For 13 crystals of four elements, volume per atom and elastic constant C12 were calculated with PET-OMat-S, using UPET 0.3.1. The table gives the results.

| crystal | volume per atom (Å³) | C12 (GPa) |
|---|---|---|
| VGaPb2O6 (P4/mmm) | 12.2 | 118 |
| MnFeNi4Pd2 (P4/mmm) | 12.4 | 133 |
| Sr2NbAlO6 (P4/mmm) | 12.5 | 87 |
| NbVSiN (R3m) | 12.8 | 137 |
| MnFeCoSn (F-43m) | 13.2 | 137 |
| Y3Al2InN6 (P31m) | 15.2 | 87 |
| Mn2CuAuAs2 (P-4m2) | 16.4 | 103 |
| LiScCo4Se8 (F-43m) | 19.8 | 68 |
| AlGa2AsP2 (P3m1) | 21.8 | 42 |
| Y2Ni2BiSb (R3m) | 22.1 | 45 |
| In3SbPN (P3m1) | 25.5 | 40 |
| BaSrPCl (P4/mmm) | 32.2 | 30 |
| K4CdAsP (R3m) | 38.2 | 9 |

Crystals with a higher elastic constant C12 mostly have a smaller volume per atom. Against the trend, NbVSiN has a higher elastic constant C12 than VGaPb2O6, 137 GPa against 118 GPa, and a volume per atom that is larger, 12.8 Å³ against 12.2 Å³. Likewise, MnFeCoSn does not follow the rule when set against Sr2NbAlO6. Its elastic constant C12 is higher (137 GPa against 87 GPa), but its volume per atom is larger (13.2 Å³ against 12.5 Å³). K4CdAsP has the largest volume per atom in the table, 38.2 Å³. VGaPb2O6 has the smallest, 12.2 Å³. Mean volume per atom: 29.4 Å³ for the 4 crystals that contain phosphorus, 15.2 Å³ for the others.